The table below lists the density of states near the Fermi level and work function of 9 films with (100) faces, calculated with BLYP in SIESTA 5.4.2. All geometries come from an earlier relaxation with PBE.

```
crystal         crystal structure    film  DOS within 0.2 eV of the Fermi level (states/eV per atom)  work function (eV)
WMo4(100)                    C2/m   6.5 Å                                                        1.1                 3.5
Sr2CuO3(100)                 Immm   7.1 Å                                                        0.2                 0.9
IrWO4(100)                   Cmmm  13.2 Å                                                        0.5                 5.4
CuAu2Pt3(100)                C2/m  17.3 Å                                                        0.6                 4.9
WMoSi2Ge2(100)               C2/m  16.2 Å                                                        0.5                 4.0
HfTiN(100)                 Pmn2_1   6.3 Å                                                        1.0                 2.4
Ni2Pd(100)                   Immm   4.0 Å                                                        1.7                 3.9
ZnAl2Ni(100)               P2_1/m  12.4 Å                                                        0.4                 3.4
Co2NiSi6(100)                Immm   5.7 Å                                                        0.5                 4.4
```

No clear relation between density of states near the Fermi level and work function shows up in this table. The largest work function in the table belongs to IrWO4(100) (5.4 eV), the smallest to Sr2CuO3(100) (0.9 eV).